Results: minimum direct gaps for crystals of three elements

The table below lists the minimum direct gaps of 13 crystals of three elements, which I calculated with HSE06@PBE in GPAW. Before these calculations I had relaxed all crystal structures with PBEsol. Unlike the other columns, the mean atomic mass follows directly from the formula.

\begin{tabular}{lrr}
\hline
crystal & mean atomic mass (u) & minimum direct gap (eV) \\
\hline
ZnCd2Se3 (I-4m2) & 87.9 & 1.595 \\
ZnHgS2 (P2) & 82.5 & 1.427 \\
MgSO4 (Cmcm) & 20.1 & 7.761 \\
Rb2SnBr6 (Fm-3m) & 85.5 & 2.211 \\
LiCdP (half-Heusler) & 50.1 & 1.422 \\
RbAuCl4 (P2\_1/c) & 70.7 & 2.811 \\
Ta2PbO6 (P-31m) & 73.9 & 4.479 \\
ZnCdF4 (Cmmm) & 42.3 & 5.332 \\
Ga6PN5 (P31m) & 43.3 & 2.449 \\
Al4GaP5 (I-4) & 33.3 & 2.787 \\
ZrGeO4 (I-4m2) & 38.0 & 5.092 \\
CsSb4F13 (I-4) & 48.2 & 6.161 \\
Sr2HgN2 (I4/mmm) & 80.8 & 1.866 \\
\hline
\end{tabular}

Of all entries, MgSO4 comes out with the largest minimum direct gap (7.761 eV). The smallest minimum direct gap is that of LiCdP, at 1.422 eV. Sorting by mean atomic mass roughly reverses the order by minimum direct gap, since higher mean atomic masses tend to come with smaller minimum direct gaps. One pair that does not fit is Rb2SnBr6 (mean atomic mass 85.5 u, minimum direct gap 2.211 eV) and LiCdP (mean atomic mass 50.1 u, minimum direct gap 1.422 eV). The mean atomic mass of Rb2SnBr6 is higher, and still its minimum direct gap is larger. Mean minimum direct gap: 5.777 eV for the 3 crystals that contain oxygen, 2.806 eV for the others.